Below you will find 10 crystals of space group C222, together with their band gaps. These numbers were calculated using Quantum ESPRESSO 7.5 and AM05. Note for beginners: the structures were not relaxed with the same method. That step was done beforehand with r2SCAN. The mean atomic mass is included for comparison. It follows from the formula rather than from the calculations.

| crystal | band gap (eV) | mean atomic mass (u) |
|---|---|---|
| Si2GeO6 | 4.758 | 24.98 |
| HfSi2O6 | 5.159 | 36.74 |
| ZrHf2TiO8 | 3.042 | 52.01 |
| ZrHf2NbO8 | 0.000 | 55.76 |
| Hf3TiO8 | 3.057 | 59.28 |
| ZrHf3O8 | 4.217 | 62.89 |
| In6SbAsP4 | 0.000 | 84.12 |
| Ta2NbGe6 | 0.000 | 98.95 |
| GaInSb2 | 0.000 | 107.02 |
| AuPdSn8 | 0.000 | 125.31 |

In most cases, a crystal whose band gap is larger has a lower mean atomic mass. Compared with ZrHf2TiO8, ZrHf3O8 has the larger band gap (4.217 eV against 3.042 eV), yet its mean atomic mass of 62.89 u is higher than the 52.01 u of ZrHf2TiO8. The 6 crystals that contain oxygen have a mean band gap of 3.372 eV, while the rest have a mean of 0.000 eV.

These results do not show whether each crystal can be made in practice, and some of them are known only on paper.